The volume per atom, density and effective electron mass of crystals that contain calcium

Using r2SCAN as implemented in the unnamed code, the volume per atom, density and effective electron mass were computed for 7 crystals that contain calcium. The table summarizes these values.

| crystal | volume per atom (Å³) | density (g/cm³) | electron mass (mₑ) |
|---|---|---|---|
| Ca3SiS (P3m1) | 28.465 | 2.10 | 0.54 |
| CaS (rock salt) | 23.097 | 2.59 | 0.42 |
| Ca4GeN4 (P2_1/c) | 15.383 | 3.47 | 0.38 |
| BaCaZr2O6 (Cmmm) | 14.147 | 5.35 | 0.54 |
| Sr2CaHf3O9 (P4/mmm) | 13.845 | 7.15 | 0.50 |
| Ca2ZrHfO6 (P4/mmm) | 13.753 | 5.38 | 0.53 |
| SrCaTi2O6 (Pmm2) | 11.819 | 4.49 | 0.65 |

As a rule, though not without exceptions, the crystals whose density is higher are those whose volume per atom is smaller. The comparison of Sr2CaHf3O9 with SrCaTi2O6 runs against this pattern. Although Sr2CaHf3O9 has a higher density (7.15 g/cm³ versus 4.49 g/cm³), its volume per atom of 13.845 Å³ is larger than that of SrCaTi2O6 (11.819 Å³). Despite its larger volume per atom, Sr2CaHf3O9 has the higher density. Its atoms have a mean mass of 59.65 u, while those of SrCaTi2O6 have a mean mass of 31.94 u, and this difference accounts for the result. The values of density span the interval between Ca3SiS, at 2.10 g/cm³, and Sr2CaHf3O9, at 7.15 g/cm³.